## Results for point defects in crystals that contain platinum: distance to the site's neighbours, change in volume per atom and density of states near the Fermi level

Below are distance to the site's neighbours, change in volume per atom and density of states near the Fermi level of 20 point defects in crystals that contain platinum, all computed with PBEsol using the unnamed plane-wave code.

\begin{tabular}{lrrrrr}
\hline
crystal & crystal structure & defect & mean distance to neighbours (Å) & change in volume (\%) & DOS within 0.4 eV of the Fermi level (states/eV per atom) \\
\hline
NaPt3B & P6/mmm & 16.7\% Se & 2.3499 & 4.5 & 0.30 \\
MnFeNi5Pt & Immm & Cu-doped, cell of 32 atoms & 2.4835 & -1.3 & 0.85 \\
Al4CuPt3 & R3 & Co-doped, cell of 32 atoms & 2.5018 & -0.7 & 0.16 \\
Cu3Pt & Cu3Au type & Fe-doped, cell of 32 atoms & 2.5542 & -0.7 & 0.50 \\
Ni3PtSi3Ge & Pm & 16.7\% Pd & 2.5804 & 2.9 & 0.29 \\
Co3PtSi4 & R3 & 25\% Ni & 2.5858 & -0.3 & 0.94 \\
PtGe & Pnma & Ga-doped, cell of 32 atoms & 2.5934 & -0.3 & 0.26 \\
PtSi & Pnma & 25\% Cu & 2.6119 & -2.6 & 0.28 \\
Ni3Pt & R-3m & 16.7\% Pd & 2.6164 & 4.2 & 1.45 \\
Pt8Si5Ge3 & Cm & 20\% As & 2.6831 & 2.0 & 0.30 \\
NiPt3 & Cu3Au type & 8.33\% Zn & 2.6837 & -0.9 & 1.38 \\
FeCoPt2 & P4/mmm & Ga-doped, cell of 32 atoms & 2.6856 & 0.3 & 0.88 \\
AgPt3 & Cu3Au type & Fe-doped, cell of 32 atoms & 2.7327 & -0.8 & 0.88 \\
Pt2WMo & Pmm2 & Cr-doped, cell of 32 atoms & 2.7378 & -0.7 & 0.67 \\
Al6Ni3PtRu2 & P4/mmm & Ag-doped, cell of 48 atoms & 2.7713 & 0.6 & 0.40 \\
Cu6PtIr3 & P-6m2 & 14.3\% Pb & 2.7924 & 0.8 & 0.80 \\
Ag3Pt & Cu3Au type & Ir-doped, cell of 32 atoms & 2.8244 & -0.2 & 0.45 \\
V3Pt & Pm-3n & 8.33\% Hf & 2.8373 & 3.6 & 1.15 \\
Mg2Pt & I4/mcm & Tl-doped, cell of 24 atoms & 2.8514 & 0.7 & 0.32 \\
Pt3Sn4 & R-3m & 6.25\% Pb & 2.9354 & 0.7 & 0.34 \\
\hline
\end{tabular}

No clear link between the distance to the site's neighbours and the density of states near the Fermi level appears here. Ga-doped PtGe and Ni3Pt with 16.7% Pd have nearly the same distance to the site's neighbours (2.5934 Å, 2.6164 Å) but clearly different densities of states near the Fermi level (0.26 states/eV per atom, 1.45 states/eV per atom). Averaged over the 3 crystals that contain germanium, the density of states near the Fermi level is 0.28 states/eV per atom. For the rest it is 0.69 states/eV per atom. Values of density of states near the Fermi level run from 0.16 states/eV per atom (Co-doped Al4CuPt3) up to 1.45 states/eV per atom (Ni3Pt with 16.7% Pd).